Collected below are 7 crystals that contain selenium and their band gap, formation energy and mean nearest-neighbour distance, each value the result of an r2SCAN+D3(BJ) calculation in VASP 6.6.1.

\begin{tabular}{lrrrr}
\hline
crystal & structure & band gap (eV) & formation energy (eV/atom) & mean nearest-neighbour distance (Å) \\
\hline
GaTlTeSe & P-3m1 & 0.00 & -0.29 & 2.642 \\
HfTiSn2Se3S5 & Pm & 0.00 & -1.01 & 2.537 \\
Bi4TeSe3S2 & Cm & 0.56 & -0.43 & 2.886 \\
ZrHf2TiSe8 & P2 & 0.39 & -1.49 & 2.613 \\
NbSnSe4 & C2/m & 0.00 & -0.64 & 2.623 \\
NbW3Se7S & Pm & 0.00 & -0.62 & 2.537 \\
Sb4Te4SeS & P2/m & 0.22 & -0.20 & 2.952 \\
\hline
\end{tabular}

As a rule, mean nearest-neighbour distance and formation energy rise together in this table. Not every pair fits. With a mean nearest-neighbour distance of 2.613 Å, ZrHf2TiSe8 is ahead of NbW3Se7S at 2.537 Å, but its formation energy of -1.49 eV/atom is lower than the -0.62 eV/atom of NbW3Se7S. On average, the formation energy comes to -0.31 eV/atom for the 3 crystals that contain tellurium, and to -0.94 eV/atom for the rest. In mean nearest-neighbour distance, ZrHf2TiSe8 and NbSnSe4 hardly differ (2.613 Å and 2.623 Å), yet the formation energy of ZrHf2TiSe8 is -1.49 eV/atom while that of NbSnSe4 is -0.64 eV/atom. Looking at formation energy alone, Sb4Te4SeS leads with -0.20 eV/atom, and ZrHf2TiSe8 trails with -1.49 eV/atom.